Table of Young's modulus, mean nearest-neighbour distance and band gap for crystals that contain gallium

This report covers 10 crystals that contain gallium. Their Young's modulus, mean nearest-neighbour distance and band gap were obtained from PBEsol calculations carried out with VASP. The mean atomic mass is not a calculated property here. It is taken straight from the composition given by the formula.

<table>
<tr><th>crystal</th><th>structure</th><th>Young's modulus (GPa)</th><th>mean nearest-neighbour distance (Å)</th><th>mean atomic mass (u)</th><th>band gap (eV)</th></tr>
<tr><td>Ga2BiAs</td><td>P3m1</td><td>65.26</td><td>2.534</td><td>105.8</td><td>0.0</td></tr>
<tr><td>GaRu3</td><td>Cu3Au type</td><td>153.98</td><td>2.678</td><td>93.2</td><td>0.0</td></tr>
<tr><td>GaAlSb2</td><td>P2/m</td><td>66.97</td><td>2.594</td><td>85.1</td><td>0.0</td></tr>
<tr><td>GaInAs2</td><td>R3m</td><td>81.04</td><td>2.500</td><td>83.6</td><td>0.0</td></tr>
<tr><td>GaNi2As</td><td>Pmc2_1</td><td>164.72</td><td>2.329</td><td>65.5</td><td>0.0</td></tr>
<tr><td>GaIn3N4</td><td>P-4m2</td><td>161.25</td><td>2.088</td><td>58.8</td><td>0.0</td></tr>
<tr><td>Ga5AsP4</td><td>I-4</td><td>127.08</td><td>2.362</td><td>54.7</td><td>1.4</td></tr>
<tr><td>Ti3GaN2</td><td>P6_3/mmc</td><td>320.86</td><td>2.177</td><td>40.2</td><td>0.0</td></tr>
<tr><td>AlGaCu2O4</td><td>P-3m1</td><td>186.68</td><td>1.875</td><td>36.0</td><td>1.4</td></tr>
<tr><td>AlGaPN</td><td>Pmm2</td><td>163.86</td><td>2.063</td><td>35.4</td><td>0.0</td></tr>
</table>

If you compare two crystals from the table, the one with the higher Young's modulus usually has the lower mean atomic mass. Compare GaRu3 with GaInAs2. Although GaRu3 has a higher Young's modulus (153.98 GPa versus 81.04 GPa), its mean atomic mass is higher (93.2 u versus 83.6 u). Averaged over the 3 crystals that contain nitrogen, the Young's modulus is 215.32 GPa. For the remaining crystals the average is 120.82 GPa. For GaNi2As the Young's modulus is 164.72 GPa, for AlGaPN it is 163.86 GPa, almost the same. Their mean atomic mass, on the other hand, is 65.5 u and 35.4 u. Among these crystals, Ga2BiAs has the lowest Young's modulus, 65.26 GPa, while Ti3GaN2 has the highest Young's modulus, 320.86 GPa.